## Volume per atom and density for a set of crystals that contain titanium

The values below are calculated, not measured. They give the volume per atom and density of 8 crystals that contain titanium, from PBEsol runs in GPAW 26.7.0. The mean atomic mass is not a calculated result. It follows from the formula.

```json
[
  {"crystal": "Ti2TaGe3", "structure": "P2/c", "volume per atom (Å³)": 16.3, "density (g/cm³)": 8.42, "mean atomic mass (u)": 82},
  {"crystal": "TiRuBi2O6", "structure": "R3", "volume per atom (Å³)": 11.9, "density (g/cm³)": 9.29, "mean atomic mass (u)": 66},
  {"crystal": "HfTiN2", "structure": "Pmmn", "volume per atom (Å³)": 10.4, "density (g/cm³)": 10.12, "mean atomic mass (u)": 64},
  {"crystal": "ZrTiSiGe", "structure": "P2_1/m", "volume per atom (Å³)": 16.4, "density (g/cm³)": 6.05, "mean atomic mass (u)": 60},
  {"crystal": "Ti2Nb2Si3Ge", "structure": "Pmm2", "volume per atom (Å³)": 15.2, "density (g/cm³)": 5.99, "mean atomic mass (u)": 55},
  {"crystal": "Hf2TiSnO8", "structure": "Immm", "volume per atom (Å³)": 11.9, "density (g/cm³)": 7.56, "mean atomic mass (u)": 54},
  {"crystal": "TiSiSnC", "structure": "Pmm2", "volume per atom (Å³)": 17.0, "density (g/cm³)": 5.06, "mean atomic mass (u)": 52},
  {"crystal": "Ti2TaNbAl8Ni4", "structure": "Fmm2", "volume per atom (Å³)": 14.2, "density (g/cm³)": 5.98, "mean atomic mass (u)": 51}
]
```

Of all crystals here, TiSiSnC has the largest volume per atom. Its value is 17.0 Å³. The smallest volume per atom belongs to HfTiN2, with 10.4 Å³. The density and the volume per atom tend to move in opposite ways. A higher density usually comes with a smaller volume per atom. Compare Ti2TaGe3 and Ti2TaNbAl8Ni4: density 8.42 g/cm³ and 5.98 g/cm³, volume per atom 16.3 Å³ and 14.2 Å³. Here the crystal with the higher density has the larger volume per atom, against the trend. Why is Ti2TaGe3 denser than Ti2TaNbAl8Ni4 when its atoms take up more room? Its atoms are heavier on average, 82 u against 51 u. Density is mean atomic mass over volume per atom. The higher mass outweighs the larger volume. The volume per atom averages 16.2 Å³ over the 3 crystals that contain silicon. Over the other crystals it averages 12.9 Å³.